This table contains calculated values of density of states near the Fermi level and work function for 8 films that contain silicon. The calculations used WC and were carried out in GPAW 26.7.0. Structures used in these calculations had been relaxed with PBE.

| crystal | crystal structure | film | DOS within 0.2 eV of the Fermi level (states/eV per atom) | work function (eV) |
|---|---|---|---|---|
| SnGeSiC(11-20) | R3m | 9.4 Å | 0.330 | 4.543 |
| WSiC2(11-20) | R3m | 9.3 Å | 0.401 | 4.690 |
| CoCuSiGe(010) | Pmn2_1 | 16.9 Å | 0.488 | 4.748 |
| MoSi2(001) | I4/mmm | 11.8 Å | 0.369 | 4.489 |
| Si2GeC(100) | Pmn2_1 | 5.2 Å | 0.452 | 4.772 |
| HfVSi4(010) | Amm2 | 7.1 Å | 0.421 | 4.595 |
| Ti2SiGe(100) | C2/m | 11.1 Å | 0.584 | 3.715 |
| WMoSi4(100) | C2/m | 15.8 Å | 0.318 | 4.507 |

The values of density of states near the Fermi level and work function in the table are not related in a clear way. The largest work function in the table belongs to Si2GeC(100) (4.772 eV), the smallest to Ti2SiGe(100) (3.715 eV).